## Computed substitution energy, distance to the site's neighbours, change in volume per atom and density of states near the Fermi level of point defects in crystals that contain nitrogen

The table lists substitution energy, distance to the site's neighbours, change in volume per atom and density of states near the Fermi level for 14 point defects in crystals that contain nitrogen. I calculated every value with LDA, running VASP.

```
crystal    crystal structure                      defect  substitution energy (eV)  mean distance to neighbours (Å)  change in volume (%)  DOS within 0.4 eV of the Fermi level (states/eV per atom)
Al5BP2N4                P3m1  As-doped, cell of 48 atoms                       0.7                           2.0619                  0.88                                                      0.107
Sc2VN3                 P-3m1  Ti-doped, cell of 24 atoms                      -1.4                           2.0960                  0.95                                                      0.319
TiMoN2                 P-6m2   C-doped, cell of 36 atoms                       2.0                           2.1393                  0.35                                                      0.357
LaNiBN                P4/nmm  Zn-doped, cell of 32 atoms                       1.2                           2.1695                  1.14                                                      0.407
HfN                rock salt   V-doped, cell of 32 atoms                       1.9                           2.2088                 -1.27                                                      0.299
ZrTiN2                  R-3m   B-doped, cell of 32 atoms                       3.2                           2.2130                  1.13                                                      0.337
NbW2C2N                 P3m1   O-doped, cell of 24 atoms                      -1.0                           2.2244                  0.23                                                      0.149
Ti2Nb2CN3             I4/mmm   O-doped, cell of 32 atoms                      -1.6                           2.2543                  0.31                                                      0.427
Ga3As2N                 P3m1  Si-doped, cell of 24 atoms                       1.0                           2.3175                 -0.63                                                      0.134
MoN                 P6_3/mmc  Sb-doped, cell of 32 atoms                       4.7                           2.3597                  2.65                                                      0.412
HfNbN2                 P-3m1  Bi-doped, cell of 32 atoms                       6.5                           2.3938                  3.05                                                      0.264
Hf3CN2                 P-3m1  Si-doped, cell of 24 atoms                       4.3                           2.4099                  4.14                                                      0.278
TaNbCN                   R3m   P-doped, cell of 28 atoms                       2.1                           2.4111                  2.88                                                      0.383
ZrHfCN                  P3m1  Se-doped, cell of 36 atoms                       4.0                           2.4825                  3.48                                                      0.320
```

The largest change in volume per atom belongs to Si-doped Hf3CN2 (4.14 %), while V-doped HfN has the smallest (-1.27 %). Crystals with a larger change in volume per atom mostly have a higher substitution energy as well, though not in every case. Against this, Ti-doped Sc2VN3 has a larger change in volume per atom than V-doped HfN (0.95 % against -1.27 %), while its substitution energy is lower: -1.4 eV against 1.9 eV. The defect energies are for neutral defects, with atoms exchanged with the pure elements.